## Basal-plane lattice thermal conductivity at 300 K and mean nearest-neighbour distance across crystals of two elements

The table lists basal-plane lattice thermal conductivity at 300 K and mean nearest-neighbour distance for 8 crystals of two elements, calculated at the r2SCAN+D3(BJ) level with VASP 6.6.1.

```json
[
  {"crystal": "BS", "structure": "P-3m1", "basal-plane lattice thermal conductivity at 300 K (W/(m K))": 226, "mean nearest-neighbour distance (Å)": 1.8203},
  {"crystal": "BSe", "structure": "P-3m1", "basal-plane lattice thermal conductivity at 300 K (W/(m K))": 112, "mean nearest-neighbour distance (Å)": 1.8852},
  {"crystal": "BTe", "structure": "P-3m1", "basal-plane lattice thermal conductivity at 300 K (W/(m K))": 66, "mean nearest-neighbour distance (Å)": 1.9878},
  {"crystal": "BeS", "structure": "P-3m1", "basal-plane lattice thermal conductivity at 300 K (W/(m K))": 101, "mean nearest-neighbour distance (Å)": 2.0808},
  {"crystal": "GaSe", "structure": "P-6m2", "basal-plane lattice thermal conductivity at 300 K (W/(m K))": 25, "mean nearest-neighbour distance (Å)": 2.4432},
  {"crystal": "BeTe", "structure": "R-3m", "basal-plane lattice thermal conductivity at 300 K (W/(m K))": 30, "mean nearest-neighbour distance (Å)": 2.4500},
  {"crystal": "SnS2", "structure": "CdI2 type", "basal-plane lattice thermal conductivity at 300 K (W/(m K))": 16, "mean nearest-neighbour distance (Å)": 2.5665},
  {"crystal": "InSe", "structure": "R3m", "basal-plane lattice thermal conductivity at 300 K (W/(m K))": 12, "mean nearest-neighbour distance (Å)": 2.6441}
]
```

Where the basal-plane lattice thermal conductivity at 300 K is higher, the mean nearest-neighbour distance is usually smaller. One departure: BeS exceeds BTe in basal-plane lattice thermal conductivity at 300 K (101 W/(m K) against 66 W/(m K)), while its mean nearest-neighbour distance of 2.0808 Å is larger than the 1.9878 Å of BTe.

Replacing one element by its heavier group neighbours lowers the basal-plane lattice thermal conductivity at 300 K each time: BS 226 W/(m K), BSe 112 W/(m K), BTe 66 W/(m K). The 3 crystals that contain boron have a mean basal-plane lattice thermal conductivity at 300 K of 135 W/(m K), against 37 W/(m K) for the rest. BS has the highest basal-plane lattice thermal conductivity at 300 K (226 W/(m K)), InSe the lowest (12 W/(m K)).